Crystals of the NiAs type: computed lattice parameter c and elastic constant C11

The table below lists the lattice parameter c and elastic constant C11 of 12 crystals of the NiAs type, calculated with PET-OMat-S in UPET 0.3.1.

| crystal | c (Å) | C11 (GPa) |
|---|---|---|
| ScS | 6.38 | 135 |
| CuSn | 5.12 | 100 |
| PtPb | 5.53 | 93 |
| ScTe | 6.81 | 89 |
| PdPb | 5.73 | 90 |
| NiTe | 5.29 | 145 |
| PtSb | 5.59 | 150 |
| PtBi | 5.60 | 141 |
| HfSe | 7.52 | 222 |
| ZrTe | 7.98 | 146 |
| AuSi | 5.68 | 115 |
| NiS | 5.18 | 163 |

Of all entries, HfSe has the highest elastic constant C11, at 222 GPa, while ScTe has the lowest elastic constant C11, at 89 GPa. Within this table, elastic constant C11 cannot be predicted from lattice parameter c in any evident way. The elastic constant C11 of PtPb (93 GPa) and that of PtSb (150 GPa) differ clearly, even though their lattice parameter c is almost the same (5.53 Å and 5.59 Å).